## Calculated distance to the site's neighbours and change in volume per atom: point defects in crystals that contain sulfur

What the table holds is the distance to the site's neighbours and change in volume per atom of 9 point defects in crystals that contain sulfur, and every value comes from a PBE+D3(BJ) calculation run in VASP 6.6.1.

```json
[
  {"crystal": "NbWS4", "crystal structure": "P-6m2", "defect": "Cr-doped, cell of 24 atoms", "mean distance to neighbours (Å)": 2.3421, "change in volume (%)": -1.971},
  {"crystal": "Sn2TeSeS2", "crystal structure": "P3m1", "defect": "12.5% As", "mean distance to neighbours (Å)": 2.6942, "change in volume (%)": -1.180},
  {"crystal": "NbWTe2S2", "crystal structure": "P3m1", "defect": "12.5% Bi", "mean distance to neighbours (Å)": 3.0745, "change in volume (%)": -0.548},
  {"crystal": "WMoS4", "crystal structure": "P-6m2", "defect": "Fe-doped, +2% biaxial strain in the (0001) plane, cell of 24 atoms", "mean distance to neighbours (Å)": 2.3428, "change in volume (%)": -0.533},
  {"crystal": "ZrTiS4", "crystal structure": "P-3m1", "defect": "25% As, +1% biaxial strain in the (0001) plane", "mean distance to neighbours (Å)": 2.6335, "change in volume (%)": -0.233},
  {"crystal": "TiSnS4", "crystal structure": "C2/m", "defect": "16.7% Ga", "mean distance to neighbours (Å)": 2.4877, "change in volume (%)": 0.032},
  {"crystal": "Sb2SeSI2", "crystal structure": "P2_1/m", "defect": "Ti-doped, cell of 24 atoms", "mean distance to neighbours (Å)": 2.4009, "change in volume (%)": 0.307},
  {"crystal": "TiMoS4", "crystal structure": "P-6m2", "defect": "25% Cl", "mean distance to neighbours (Å)": 2.5480, "change in volume (%)": 1.466},
  {"crystal": "GaInS2", "crystal structure": "R3m", "defect": "Sn-doped, cell of 28 atoms", "mean distance to neighbours (Å)": 2.7000, "change in volume (%)": 2.766}
]
```

If we look down the change in volume per atom column, Sn-doped GaInS2 has the largest change in volume per atom, 2.766 %, while Cr-doped NbWS4 has the smallest change in volume per atom, -1.971 %. Knowing the distance to the site's neighbours of one of these crystals wouldn't let us guess its change in volume per atom with any confidence.